Here you will find 8 crystals that contain scandium with their band gap and mean nearest-neighbour distance, each value calculated using LDA as implemented in VASP 6.6.1.

```json
[
  {"crystal": "Sc2HfGeO7", "structure": "Cm", "band gap (eV)": 4.461, "mean nearest-neighbour distance (Å)": 1.865},
  {"crystal": "LuScAl2O6", "structure": "P-3m1", "band gap (eV)": 4.138, "mean nearest-neighbour distance (Å)": 1.903},
  {"crystal": "La3ScO6", "structure": "P3m1", "band gap (eV)": 3.340, "mean nearest-neighbour distance (Å)": 2.278},
  {"crystal": "Sc2AlGa2N5", "structure": "R3m", "band gap (eV)": 0.616, "mean nearest-neighbour distance (Å)": 2.116},
  {"crystal": "ScFeGe", "structure": "P-62m", "band gap (eV)": 0.000, "mean nearest-neighbour distance (Å)": 2.491},
  {"crystal": "ScSb", "structure": "rock salt", "band gap (eV)": 0.000, "mean nearest-neighbour distance (Å)": 2.877},
  {"crystal": "ScAuSeS", "structure": "P3m1", "band gap (eV)": 0.000, "mean nearest-neighbour distance (Å)": 2.462},
  {"crystal": "ScGe", "structure": "rock salt", "band gap (eV)": 0.000, "mean nearest-neighbour distance (Å)": 2.698}
]
```

By and large, the mean nearest-neighbour distance and the band gap move in opposite directions here: where the mean nearest-neighbour distance is larger, the band gap is usually smaller. La3ScO6 runs against this trend. Its mean nearest-neighbour distance is larger than that of Sc2AlGa2N5 (2.278 Å against 2.116 Å), yet its band gap is larger (3.340 eV against 0.616 eV).

With LDA, calculated band gaps usually come out too small compared with measurement.